## Computed density of states near the Fermi level, maximum atomic spin moment and mean nearest-neighbour distance for films with (100) faces that contain platinum

Calculations with PBE, run in the unnamed plane-wave code, provide the density of states near the Fermi level, maximum atomic spin moment and mean nearest-neighbour distance of the 8 films with (100) faces that contain platinum below.

| crystal | crystal structure | film | DOS within 0.2 eV of the Fermi level (states/eV per atom) | max. spin moment of an atom (μB) | mean nearest-neighbour distance (Å) |
|---|---|---|---|---|---|
| Ni2PtRu(100) | – | 9 Å, Ru at the surface | 1.665 | 0.8 | 2.5565 |
| Ni3Pt(100) | C2/m | 12.7 Å | 1.661 | 0.8 | 2.5215 |
| NiPt(100) | – | 9 Å, Pt at the surface | 1.611 | 0.9 | 2.5998 |
| Ni2PdPt(100) | – | 9 Å, Pd at the surface | 1.516 | 0.9 | 2.5579 |
| Ni2CuPt(100) | – | 9 Å, Cu at the surface | 1.310 | 0.7 | 2.5200 |
| Fe2Co3Pt(100) | – | 8 Å, Pt at the surface | 1.040 | 2.8 | 2.4416 |
| VCrPt4(100) | C2/m | 12.6 Å | 0.952 | 3.0 | 2.6720 |
| Fe3Co2Pt(100) | P2/m | 19.0 Å | 0.749 | 3.0 | 2.4560 |

The maximum atomic spin moment and the density of states near the Fermi level mostly run in opposite directions: a larger maximum atomic spin moment usually comes with a lower density of states near the Fermi level. NiPt(100) runs against this trend. Its maximum atomic spin moment is larger than that of Ni2CuPt(100) (0.9 μB against 0.7 μB), yet its density of states near the Fermi level is higher (1.611 states/eV per atom against 1.310 states/eV per atom). A mean maximum atomic spin moment of 0.8 μB holds for the 5 crystals that contain nickel, against 2.9 μB for the rest.